For 8 elemental crystals, the table gives the density of states near the Fermi level, density and net spin moment per atom as calculated with PBEsol in the unnamed code.

```
crystal,DOS within 0.2 eV of the Fermi level (states/eV per atom),density (g/cm³),net moment per atom (μB)
Fe (bcc),0.9,8.56,2.107
Co (Fd-3m),1.2,8.90,1.716
Er (hcp),8.2,9.06,2.245
Co (bcc),1.5,9.26,1.700
Ni (hcp),2.0,9.36,0.619
Ni (R-3m),1.8,9.37,0.640
Co (hcp),0.8,9.44,1.573
Pr (hcp),5.9,10.42,1.884
```

The density of states near the Fermi level ranges from 0.8 states/eV per atom for Co (hcp) to 8.2 states/eV per atom for Er. No evident pattern links the density to the density of states near the Fermi level among these crystals. For the 3 crystals that contain cobalt, the density of states near the Fermi level averages 1.2 states/eV per atom. The remaining crystals average 3.8 states/eV per atom.